Calculations with PBEsol in the unnamed plane-wave code supply the minimum optical phonon frequency, formation energy and maximum zone-centre phonon frequency without LO shift of the 14 crystals that contain lead gathered in the following table.

```
crystal             min. optical phonon at Γ (cm⁻¹)  formation energy (eV/atom)  max. phonon at Γ, no LO shift (cm⁻¹)
ZnPbTe2 (R-3m)                                 21.9                     −0.2356                                 118.9
SnPb6Se7 (R-3m)                                25.9                     −0.5264                                 152.8
La5Pb3C (P6_3/mcm)                            −31.9                     −0.5280                                 447.4
Si14SnPb (P-42m)                               62.3                      0.1232                                 460.1
SiPbP2 (I-42d)                                 48.0                     −0.0264                                 491.8
MgPb3O4 (P4/mmm)                             −358.8                     −1.2854                                 580.3
Rb2PbO3 (Cmcm)                                −73.3                     −1.2434                                 599.8
Sr2MnPbO6 (P-3m1)                            −131.9                     −1.9198                                 615.7
K2PbO3 (Cmcm)                                −102.6                     −1.2526                                 620.4
Ti2SnPb3O9 (Pmm2)                              39.1                     −2.0662                                 746.0
TiSnPb2O6 (P2_1/c)                           −167.3                     −1.9095                                 746.0
Zr2TiPb3O9 (Amm2)                            −132.7                     −2.4669                                 765.8
Hf3SnPb2O9 (P-3m1)                           −144.2                     −2.4988                                 841.0
SiGe2PbO8 (P3m1)                             −175.6                     −1.5076                                1111.2
```

The formation energy ranges from −2.4988 eV/atom for Hf3SnPb2O9 to 0.1232 eV/atom for Si14SnPb. Where the formation energy is higher, the maximum zone-centre phonon frequency without LO shift is usually lower. For SiGe2PbO8, the formation energy of −1.5076 eV/atom exceeds the −2.0662 eV/atom of Ti2SnPb3O9, yet its maximum zone-centre phonon frequency without LO shift is higher, 1111.2 cm⁻¹ against 746.0 cm⁻¹, contrary to the trend. On average, the formation energy is −1.7945 eV/atom for the 9 crystals that contain oxygen, against −0.2386 eV/atom for the rest. Negative values in the phonon table are the conventional way of listing imaginary frequencies. Where they occur, the structure is not stable in the form given. Whether every one of these crystals can be made is not something these calculations reveal, and some exist only on paper.